This table gives lattice parameter a, net spin moment per atom and lattice parameter b for 7 crystals of space group P-1. The values are not measured. They were calculated with PBE, using the unnamed code.

| crystal | a (Å) | net moment per atom (μB) | b (Å) |
|---|---|---|---|
| La2MnSiO6 | 5.48 | 0.500 | 5.480 |
| Gd4LuSc3O12 | 5.54 | 1.400 | 5.814 |
| Li2TiCoO4 | 5.08 | 0.375 | 5.825 |
| La2FeSiO6 | 5.39 | 0.400 | 5.410 |
| NaVH3O | 4.75 | 0.167 | 5.101 |
| La2NiSiO6 | 5.41 | 0.200 | 5.412 |
| Li2CuW2O8 | 5.09 | 0.077 | 5.471 |

Crystals with a larger lattice parameter a mostly have a larger net spin moment per atom as well. This is a tendency, not a strict rule. Compare La2NiSiO6 and Li2TiCoO4. La2NiSiO6 has the larger lattice parameter a, 5.41 Å against 5.08 Å. Its net spin moment per atom, however, is smaller: 0.200 μB against 0.375 μB. Of all crystals in the table, Gd4LuSc3O12 has the largest net spin moment per atom and Li2CuW2O8 the smallest.